Distance to the site's neighbours and maximum gap near the Fermi level of lead-doped crystals

This table covers 16 lead-doped crystals. The columns give distance to the site's neighbours and maximum gap near the Fermi level, calculated with r2SCAN using the unnamed code.

```
crystal	crystal structure	defect	mean distance to neighbours (Å)	max. gap near the Fermi level (eV)
GaCdSbS	R3m	Pb-doped, cell of 28 atoms	2.8474	0.291
AgGaS2	I-42d	Pb-doped, cell of 64 atoms	2.6564	0.697
ZnGa2O4	spinel	Pb-doped, cell of 28 atoms	2.2584	1.801
MgCu2GeTe4	I-42m	Pb-doped, cell of 40 atoms	3.0938	0.270
Al2Ga4P5N	C2	Pb-doped, cell of 36 atoms	2.4587	0.498
CaTiGeO5	C2/c	Pb-doped, cell of 32 atoms	2.0289	2.416
AlAgO2	P6_3/mmc	Pb-doped, cell of 32 atoms	2.3013	0.694
Y2ScInN4	I-4m2	Pb-doped, cell of 32 atoms	2.4668	0.333
Sc2Ga5InN8	P-42m	Pb-doped, cell of 32 atoms	2.2305	1.648
Ag2SiTe3	Cmc2_1	Pb-doped, cell of 36 atoms	3.1596	0.370
Cu2ZnSnSe4	I-42m	Pb-doped, cell of 40 atoms	2.7122	0.268
Ga2Ag2TeSe3	Fmm2	Pb-doped, cell of 32 atoms	2.9728	0.238
ZnSnF6	R-3	Pb-doped, cell of 32 atoms	2.0743	3.435
NbInO4	P2/c	Pb-doped, cell of 24 atoms	2.3019	1.712
GaAlSb2	R3m	Pb-doped, cell of 28 atoms	2.9403	0.453
CaF2	fluorite	Pb-doped, cell of 48 atoms	2.4937	6.535
```

Sorting by the distance to the site's neighbours roughly sorts the crystals by the maximum gap near the Fermi level in reverse. The tendency does not hold for Pb-doped CaF2 and Pb-doped Sc2Ga5InN8. Pb-doped CaF2 has a larger distance to the site's neighbours (2.4937 Å vs. 2.2305 Å). Its maximum gap near the Fermi level is nonetheless larger (6.535 eV vs. 1.648 eV). The 3 crystals that contain tellurium have a mean distance to the site's neighbours of 3.0754 Å. The others average 2.4439 Å. Pb-doped Y2ScInN4 and Pb-doped CaF2 have nearly the same distance to the site's neighbours, 2.4668 Å and 2.4937 Å. Their maximum gap near the Fermi level differs clearly: 0.333 eV against 6.535 eV. The distance to the site's neighbours ranges from 2.0289 Å for Pb-doped CaTiGeO5 to 3.1596 Å for Pb-doped Ag2SiTe3.